# Calculated surface energy and minimum direct gap of films with (100) faces

The table lists the surface energy and minimum direct gap of 10 films with (100) faces, calculated with r2SCAN in GPAW 26.7.0.

```
crystal,crystal structure,film,surface energy (J/m²),minimum direct gap (eV)
Al2O3(100),C2/m,11.5 Å,0.8,5.5
Sn3TeSe2(100),Immm,4.4 Å,0.1,1.0
AlInTl2Se4(100),I-42m,8.0 Å,0.2,1.5
B2Te5(100),I4/m,7.6 Å,0.2,1.1
YSc2In3N6(100),C2/m,20.9 Å,1.3,2.2
SnPbTeS(100),Pmmn,4.4 Å,0.2,1.3
ZrO2(100),P4_2/nmc,5.4 Å,1.9,3.0
AlIn2Sb3(100),I-4m2,4.5 Å,0.4,1.4
GaTlTe2(100),I4/mcm,4.2 Å,0.2,1.1
ZnSn2O3(100),C2/m,8.9 Å,0.4,2.4
```

Of all the entries, Al2O3(100) has the largest minimum direct gap, at 5.5 eV. The smallest is that of Sn3TeSe2(100), at 1.0 eV. On the whole, the surface energy is higher where the minimum direct gap is larger. Compare Al2O3(100) with YSc2In3N6(100): the minimum direct gap is 5.5 eV and 2.2 eV respectively, so Al2O3(100) has the larger minimum direct gap, yet its surface energy is lower (0.8 J/m² against 1.3 J/m²). The 3 crystals that contain oxygen have a mean minimum direct gap of 3.6 eV. The others average 1.4 eV.